The table below lists the calculated mean nearest-neighbour distance and band gap of 12 films that contain oxygen, obtained with r2SCAN in the unnamed code.

| crystal | crystal structure | film | mean nearest-neighbour distance (Å) | band gap (eV) |
|---|---|---|---|---|
| LaInO(100) | P4/nmm | 10.1 Å | 2.517 | 0.00 |
| CsRbO2(100) | Imm2 | 6.3 Å | 2.183 | 1.13 |
| ZnCdO2(110) | – | 9 Å, Cd at the surface | 2.161 | 0.37 |
| PbO2(010) | Pbcn | 11.9 Å | 2.117 | 0.47 |
| Sc2O3(11-20) | P-3m1 | 10.1 Å | 2.022 | 3.53 |
| Mg2ZnO3(11-20) | P-3m1 | 6.0 Å | 1.991 | 1.87 |
| IrO2(110) | rutile | 12.8 Å | 1.951 | 0.00 |
| LaNbO4(101) | I4_1/a | 4.9 Å | 1.918 | 4.90 |
| ScHfTaO6(100) | P4_2nm | 4.8 Å | 1.912 | 4.51 |
| MgGeO3(0001) | R-3 | 13.9 Å | 1.891 | 4.62 |
| CuPbAsO4(010) | P-1 | 11.4 Å | 1.807 | 2.29 |
| BiVO4(100) | I4_1/amd | 3.7 Å | 1.794 | 3.68 |

If the rows are compared pairwise, the one with the larger mean nearest-neighbour distance usually has the smaller band gap. Compare CsRbO2(100) with IrO2(110). With 2.183 Å against 1.951 Å, CsRbO2(100) has the larger mean nearest-neighbour distance, and still its band gap is larger: 1.13 eV against 0.00 eV.